We calculated the density, mean nearest-neighbour distance and formation energy of 11 crystals that contain silicon with WC, using ABINIT, and collect the results in the table below.

| crystal | structure | density (g/cm³) | mean nearest-neighbour distance (Å) | formation energy (eV/atom) |
|---|---|---|---|---|
| NbSiC2 | P6_3mc | 4.95 | 1.95 | 0.1166 |
| ZrSiC2 | P6_3mc | 4.54 | 1.97 | 0.0138 |
| Si5Ge | P3m1 | 2.89 | 2.36 | 0.0071 |
| Si5Ge | I-4m2 | 2.89 | 2.36 | 0.0065 |
| Si5Sn | P3m1 | 3.24 | 2.38 | 0.1027 |
| Si5Sn | I-4m2 | 3.24 | 2.40 | 0.0895 |
| WSi2 | P6/mmm | 9.58 | 2.52 | 0.2812 |
| WSi2 | fluorite | 7.97 | 2.53 | 0.4894 |
| WSi2 | P6_222 | 9.92 | 2.57 | -0.3365 |
| WSi2 | I4/mmm | 9.88 | 2.60 | -0.4053 |
| SiSn3 | P-4m2 | 5.17 | 2.68 | 0.1064 |

Within this set, the mean nearest-neighbour distance and the formation energy show no clear relation to each other. Of all entries, the formation energy is highest for WSi2 (fluorite), at 0.4894 eV/atom, and lowest for WSi2 (I4/mmm), at -0.4053 eV/atom.